# Volume per atom, band gap and density across a set of crystals that contain germanium

This section looks at 14 crystals that contain germanium. For each of them, the volume per atom, band gap and density were calculated with PBEsol+D3(BJ), using VASP 6.6.1.

```
crystal	structure	volume per atom (Å³)	band gap (eV)	density (g/cm³)
SiGeO4	P-42_1m	8.60	2.9	5.300
SiGeO4	Cmmm	8.61	3.0	5.296
SiGeO4	I4_1md	8.63	3.0	5.283
GeO2	fluorite	8.95	0.0	6.469
SiGeSn2O8	Immm	10.30	1.5	6.261
GeSnO4	Cmmm	10.77	1.0	6.563
GeO2	P3_121	13.11	3.4	4.419
Ge2N2O	Imm2	13.75	2.5	4.573
BeGeAs2	I-42d	19.12	0.5	5.027
MgGeP2	I-42d	21.46	1.2	3.073
ZnGeAs2	I-42d	21.83	0.3	5.473
GePb3C2	P3m1	22.18	0.0	8.960
CdGeAs2	I-42d	24.37	0.0	5.704
Ge7Pb	Pmm2	24.45	0.0	6.075
```

In most cases, a crystal with a larger volume per atom has a smaller band gap. MgGeP2 and GeO2 (fluorite) go against this tendency. MgGeP2 has the larger volume per atom of the two (21.46 Å³ against 8.95 Å³), but its band gap (1.2 eV) is larger than that of GeO2 (fluorite) (0.0 eV). Among these crystals, the volume per atom is largest for Ge7Pb (24.45 Å³) and smallest for SiGeO4 (P-42_1m) (8.60 Å³). The mean volume per atom is 10.34 Å³ for the 8 crystals that contain oxygen and 22.23 Å³ for the others.